### Films with (010) faces: minimum direct gap, electron affinity and ionisation energy

For 11 films with (010) faces, we calculated the minimum direct gap, electron affinity and ionisation energy with TPSS, using VASP 6.6.1, and collect the results here. Structural relaxation was done separately, with PBEsol.

```
crystal	crystal structure	film	minimum direct gap (eV)	electron affinity (eV)	ionisation energy (eV)
AlGa2In2P5(010)	Imm2	6.0 Å	0.74	4.9	5.2
Al3AsP2(010)	Imm2	17.6 Å	1.61	4.5	5.6
Al4Sb3As(010)	Cm	10.7 Å	0.90	4.4	5.0
In3As2P(010)	Imm2	19.2 Å	0.68	4.2	4.9
BiSbTe2Se(010)	Cm	8.5 Å	0.64	4.2	4.7
Ge2TeS(010)	Cm	10.0 Å	0.72	4.1	4.7
HfTiO4(010)	P2_12_12	7.6 Å	2.75	3.7	6.5
AlBN2(010)	Pmc2_1	20.1 Å	2.24	3.0	5.2
MgZn3SeS3(010)	Cm	3.9 Å	3.39	2.9	6.3
AlHO2(010)	Pnma	7.1 Å	4.19	2.3	6.5
LaYSc2O6(010)	Cm	5.2 Å	3.08	1.3	4.3
```

Across the table, electron affinity and minimum direct gap mostly move in opposite directions, a larger electron affinity usually meaning a smaller minimum direct gap. Compare AlGa2In2P5(010) and BiSbTe2Se(010): AlGa2In2P5(010) has the larger electron affinity, 4.9 eV against 4.2 eV, yet its minimum direct gap of 0.74 eV is larger than the 0.64 eV found for BiSbTe2Se(010). Mean minimum direct gap: 3.34 eV for the 3 crystals that contain oxygen, 1.36 eV for the others.